For 7 crystals of space group P6_222, the density and volume per atom given here were computed at the LDA level using VASP. Of the quantities listed, the mean atomic mass is the one determined by the formula and not by the calculations. The densities obtained with LDA are usually slightly too high, since the calculated volumes are usually slightly smaller than measured.

```
crystal  mean atomic mass (u)  density (g/cm³)  volume per atom (Å³)
SiO2                       20              2.5                  13.5
VSi2                       36              4.9                  12.2
NbSi2                      50              5.8                  14.2
MoSi2                      51              6.5                  13.1
TaSi2                      79              9.3                  14.1
WSi2                       80             10.1                  13.1
TaGe2                     109             11.6                  15.5
```

The highest density in the table belongs to TaGe2 (11.6 g/cm³), and the lowest to SiO2 (2.5 g/cm³). Sorted by mean atomic mass, the crystals appear in exactly the same order as when sorted by density. A consistent increase of the density is seen down the group: VSi2 4.9 g/cm³, NbSi2 5.8 g/cm³, TaSi2 9.3 g/cm³.